The following table brings together 7 crystals that contain iron, with elastic constant C13, elastic constant C44, elastic constant C11 and density for each, as calculated with MACE-MPA-0 in the program MACE 0.3.16.

```
crystal	structure	C13 (GPa)	C44 (GPa)	C11 (GPa)	density (g/cm³)
FeRe2SnC	P4/mmm	244	75.16	541.48	14.317
Fe2NiCu	P4/mmm	138	109.46	298.73	8.298
FeNi5PdRe	P4/mmm	158	115.39	281.72	10.929
FePd	WC type	99	48.23	254.18	9.552
Mn2CdFe4Ge	R-3m	82	37.76	246.92	8.379
LaFePtGe2	I-4m2	69	51.66	155.33	9.478
MnFeTe2	P-3m1	29	38.38	84.31	7.311
```

As a rule, crystals with a higher density here also have a higher elastic constant C13, though the pattern is not without exceptions. LaFePtGe2 and Fe2NiCu go against the tendency: LaFePtGe2 has the higher density of the two (9.478 g/cm³ against 8.298 g/cm³), while its elastic constant C13 is lower (69 GPa against 138 GPa). The highest density in the table belongs to FeRe2SnC, at 14.317 g/cm³, while MnFeTe2 sits at the other end with 7.311 g/cm³.